### Results for films with (110) faces: calculated electron affinity, band gap and ionisation energy

Calculations with PBEsol in SIESTA provided the electron affinity, band gap and ionisation energy of 21 films with (110) faces, which are presented in the following table.

```
crystal,crystal structure,film,electron affinity (eV),band gap (eV),ionisation energy (eV)
CsLi2Cl3(110),Cmcm,14.6 Å,1.17,5.54,6.70
Na2ClF(110),P4/mmm,13.3 Å,1.38,5.16,6.54
RbBr(110),rock salt,4.8 Å,0.77,4.65,5.42
KCl(110),CsCl type,7.9 Å,0.55,4.63,5.18
Lu2Si2O7(110),C2/m,5.3 Å,2.73,3.55,6.28
BaTe(110),rock salt,4.9 Å,1.22,2.94,4.17
CdF2(110),fluorite,7.7 Å,4.53,2.82,7.35
MgO(110),–,"12 Å, Mg at the surface",2.19,2.18,4.37
SnC(110),zinc blende,"7.2 Å, H-capped",2.39,2.15,4.54
Cs2NaScI6(110),Fm-3m,12.6 Å,3.49,1.96,5.45
AlAs(110),zinc blende,4.0 Å,3.66,1.93,5.58
NaAgO(110),I4/mmm,6.6 Å,2.20,1.64,3.83
Mg2ZnCdO4(110),P4mm,6.6 Å,3.35,1.40,4.75
Mg3ZnO4(110),–,"12 Å, Zn at the surface",3.94,1.30,5.24
GaAs(110),zinc blende,8.0 Å,3.87,1.03,4.91
Ga3Sb2As(110),Cmc2_1,12.4 Å,3.75,0.89,4.65
LiZn2CuP2(110),–,"8 Å, Cu at the surface",3.72,0.80,4.53
Sc4InN5(110),I4/mmm,9.0 Å,2.93,0.79,3.72
GaAgO2(110),I-42d,7.2 Å,5.30,0.74,6.05
BAs(110),–,"14 Å, As at the surface",4.79,0.34,5.13
Sn(110),diamond,"11.6 Å, H-capped",4.12,0.28,4.40
```

For most pairs of crystals in the table, the one with the larger electron affinity has the smaller band gap. An exception is CdF2(110). Its electron affinity (4.53 eV) is larger than that of Sc4InN5(110) (2.93 eV), yet its band gap, 2.82 eV, is larger than the 0.79 eV of Sc4InN5(110). With an electron affinity of 5.30 eV, GaAgO2(110) stands at the top of the set. KCl(110) stands at the bottom, with 0.55 eV. Averaged over the 3 crystals that contain chlorine, the electron affinity is 1.03 eV. The remaining crystals average 3.27 eV.